**Minimum optical phonon frequency, maximum zone-centre phonon frequency without LO shift and formation energy of crystals that contain thorium**

Listed below are 10 crystals that contain thorium together with their minimum optical phonon frequency, maximum zone-centre phonon frequency without LO shift and formation energy, each obtained from a PET-OMat-S calculation in UPET 0.3.1.

```
crystal   structure  min. optical phonon at Γ (cm⁻¹)  max. phonon at Γ, no LO shift (cm⁻¹)  formation energy (eV/atom)
ThMn2Si2     I4/mmm                              137                                373.83                       -0.64
ThNi2Si2     I4/mmm                              102                                367.68                       -0.85
ThAl4Co        Cmcm                               85                                408.42                       -0.49
Th2In        I4/mcm                               52                                168.20                       -0.20
ThPt2Si2     I4/mmm                               52                                393.49                       -1.03
Th2Pd        I4/mcm                               37                                142.04                       -0.50
ThPb2        P4/nmm                               34                                110.00                       -0.16
ThNi           Pnma                               31                                165.63                       -0.43
ThRu2Sn2     I4/mmm                               23                                252.31                       -0.27
ThC12         Fm-3m                             -791                                977.12                        1.91
```

On balance, a higher minimum optical phonon frequency goes with a lower formation energy in this set. An exception is ThMn2Si2 compared with ThPt2Si2: although the minimum optical phonon frequency of ThMn2Si2 is higher (137 cm⁻¹ against 52 cm⁻¹), its formation energy is higher (-0.64 eV/atom against -1.03 eV/atom). Th2In and ThNi also run against the tendency, in that the higher minimum optical phonon frequency belongs to Th2In (52 cm⁻¹, against 31 cm⁻¹ for ThNi), while the formation energy of Th2In, -0.20 eV/atom, is higher than the -0.43 eV/atom found for ThNi. Among the crystals that contain silicon, 3 in all, the mean formation energy comes to -0.84 eV/atom, whereas the other entries give a mean of -0.02 eV/atom. The highest formation energy in the table belongs to ThC12 (1.91 eV/atom). The lowest formation energy belongs to ThPt2Si2 (-1.03 eV/atom). A negative value in the table below should be read as an imaginary frequency, and it shows that the structure is not stable as it stands.